## Band gaps of crystals that contain phosphorus

Here are 14 crystals that contain phosphorus, with their band gaps as calculated with HSE06@PBE using GPAW. Before these calculations, the crystal structures had been relaxed with r2SCAN. Mean atomic mass comes straight from the formula rather than from the calculations.

```
crystal	band gap (eV)	mean atomic mass (u)
Cs4ZnAsP (R3m)	1.403	100.4
AlGaIn4Sb2P4 (Cm)	1.116	77.0
Ga6SbAs3P2 (Cm)	0.860	68.9
Ga5As4P (Cm)	1.491	67.9
Ga6SbAs2P3 (Pm)	1.082	65.2
Ga3As2P (Imm2)	1.669	65.0
CdP2 (I4_122)	1.276	58.1
Ga2InP3 (P6_3mc)	1.691	57.9
MgCdSi2As2P2 (C2)	1.971	50.6
Al4AsP3 (Pm)	2.467	34.5
Al4GaP4N (Imm2)	1.336	31.6
AlBPN (P3m1)	2.125	20.7
AlB2PN2 (P3m1)	1.672	17.9
Na2PHO4 (P2_1)	6.832	17.7
```

- Where the mean atomic mass is higher, the band gap is mostly smaller.
- Not every pair fits. With a mean atomic mass of 100.4 u, Cs4ZnAsP is ahead of Ga6SbAs2P3 at 65.2 u, but its band gap of 1.403 eV is larger than the 1.082 eV of Ga6SbAs2P3.
- AlB2PN2 and Na2PHO4 have nearly the same mean atomic mass, 17.9 u and 17.7 u, but clearly different band gaps: 1.672 eV and 6.832 eV.